The following substitution energy, change in volume per atom, distance to the site's neighbours and density of states near the Fermi level of 14 point defects in crystals that contain carbon were calculated with Quantum ESPRESSO 7.5 at the PBEsol level.

```
crystal	crystal structure	defect	substitution energy (eV)	change in volume (%)	mean distance to neighbours (Å)	DOS within 0.4 eV of the Fermi level (states/eV per atom)
Zr2Hf2CN3	R-3m	W-doped, cell of 32 atoms	3.70	-1.14	2.25	0.27
HfTiC	Cmmm	V-doped, cell of 24 atoms	0.32	-1.06	2.05	0.59
YC2	I4/mmm	N-doped, cell of 24 atoms	-1.38	-0.80	1.29	0.25
Nb3CN2	P-6m2	Mo-doped, cell of 24 atoms	0.40	-0.79	2.21	0.34
Nb2Cr2CN	P4mm	W-doped, cell of 24 atoms	1.03	-0.74	2.16	0.44
Hf3C2N	I4/mmm	Nb-doped, cell of 30 atoms	1.33	-0.60	2.28	0.20
ZrTi2CN2	I4/mmm	V-doped, cell of 30 atoms	1.61	-0.42	2.17	0.38
Si3Ge2Sn2C3	P3m1	N-doped, cell of 30 atoms	-0.67	0.15	1.82	0.14
Ta2W3CN4	P-6m2	S-doped, cell of 40 atoms	0.49	1.60	2.32	0.37
Ti4AlInC2	P-6m2	S-doped, cell of 32 atoms	-0.29	2.06	2.26	0.42
Hf2TiC3	P-3m1	Zr-doped, cell of 24 atoms	-0.03	2.11	2.28	0.15
Ti2CN	R-3m	P-doped, cell of 28 atoms	1.61	3.74	2.30	0.33
Hf4CN2	I-4m2	As-doped, cell of 35 atoms	4.42	3.91	2.48	0.47
TiTaCN	R3m	Se-doped, cell of 28 atoms	3.19	4.83	2.46	0.39
```

As a rule, though not strictly, distances to the site's neighbours and changes in volume per atom rise together in this table. Compare W-doped Zr2Hf2CN3 with N-doped Si3Ge2Sn2C3: the distance to the site's neighbours is 2.25 Å against 1.82 Å, while the change in volume per atom is −1.14 % against 0.15 %, so the change in volume per atom of W-doped Zr2Hf2CN3 is smaller despite its larger distance to the site's neighbours. Averaged over the 9 crystals that contain nitrogen, the distance to the site's neighbours is 2.29 Å, compared with 1.94 Å for the rest.

Each defect is neutral, and atoms that are added or removed are exchanged with the pure elements.